For this exercise, the substitution energy and change in volume per atom of 15 lithium-doped crystals were calculated with PET-OMAD-S, using UPET, and collected in the table below.

| crystal | crystal structure | defect | substitution energy (eV) | change in volume (%) |
|---|---|---|---|---|
| Zn2Cd2SeS3 | P3m1 | Li-doped, cell of 32 atoms | -0.278 | 0.065 |
| AlGaAu | I-4m2 | Li-doped, +4.5% biaxial strain in the (001) plane, cell of 24 atoms | -0.237 | -0.060 |
| Mg | fcc | Li-doped, cell of 27 atoms | -0.125 | -0.318 |
| AlNi | CsCl type | Li-doped, cell of 32 atoms | 0.834 | -0.398 |
| In2Ag9Sn | P2/m | Li-doped, cell of 24 atoms | -0.772 | -0.469 |
| Mg2GaAgS4 | Pmn2_1 | Li-doped, cell of 32 atoms | -2.036 | -0.559 |
| Mg2ZnO3 | P-3m1 | Li-doped, +1.2% biaxial strain in the (0001) plane, cell of 24 atoms | 2.072 | -0.565 |
| SrCd2As2 | P-3m1 | Li-doped, cell of 30 atoms | -0.576 | -0.659 |
| MoN | P6_3mc | Li-doped, cell of 32 atoms | -0.409 | -0.741 |
| Zn3CdO4 | R3m | Li-doped, cell of 32 atoms | 0.425 | -0.994 |
| Mg3Zn2O5 | C2/m | Li-doped, cell of 30 atoms | -1.104 | -1.059 |
| Al4Ni2AgRu | P4/mmm | Li-doped, cell of 32 atoms | -0.367 | -1.132 |
| NaCuO2 | C2/m | Li-doped, cell of 48 atoms | -0.275 | -1.782 |
| NaIO4 | I4_1/a | Li-doped, cell of 24 atoms | 0.186 | -1.822 |
| CdSnB4 | Pmmm | Li-doped, cell of 24 atoms | -1.799 | -4.573 |

Sorting the crystals by change in volume per atom left their substitution energy values in no recognisable order. For the 3 entries that contain silver, the mean substitution energy came to -1.058 eV, whereas the other entries gave -0.107 eV.

We treated the defects as neutral and referred their energies to the pure elements as the source and sink of atoms.